**A comparison of ionisation energy, electron affinity and band gap across films that contain germanium**

Calculations with HSE06@PBE in GPAW provide the ionisation energy, electron affinity and band gap of 8 films that contain germanium, which are set out in the table below. Structural relaxation had been performed earlier with PBE, and the resulting crystal structures were used as they were.

```
crystal         crystal structure             film  ionisation energy (eV)  electron affinity (eV)  band gap (eV)
Na2ZnGeO4(010)               C2/m            6.1 Å                    6.72                     2.6          4.091
Si5Ge(100)                   Imm2  3.9 Å, H-capped                    5.52                     2.7          2.870
SiGe5(11-20)                 P3m1  4.0 Å, H-capped                    5.37                     2.8          2.531
SiGe(110)             zinc blende  6.0 Å, H-capped                    5.10                     2.9          2.174
Si3Ge2(100)                  C2/m  5.7 Å, H-capped                    5.32                     3.0          2.301
Si4GeSn(100)                 Imm2  8.1 Å, H-capped                    4.82                     3.2          1.575
GeSnSe2(11-20)                R3m            6.2 Å                    4.97                     4.0          1.002
GeO2(001)                  rutile            8.7 Å                    8.46                     6.4          2.035
```

The largest electron affinity in the table is found for GeO2(001), namely 6.4 eV, and the smallest for Na2ZnGeO4(010), namely 2.6 eV. On the whole, crystals with a larger band gap tend to have a smaller electron affinity, although the tendency is not without exceptions. The comparison between Si3Ge2(100) and SiGe(110) does not fit this picture. The band gap of Si3Ge2(100) is 2.301 eV, larger than the 2.174 eV of SiGe(110), but the electron affinity of Si3Ge2(100) is larger, at 3.0 eV compared with 2.9 eV. The 5 crystals that contain silicon have a mean electron affinity of 2.9 eV, while the remaining ones have a mean of 4.3 eV.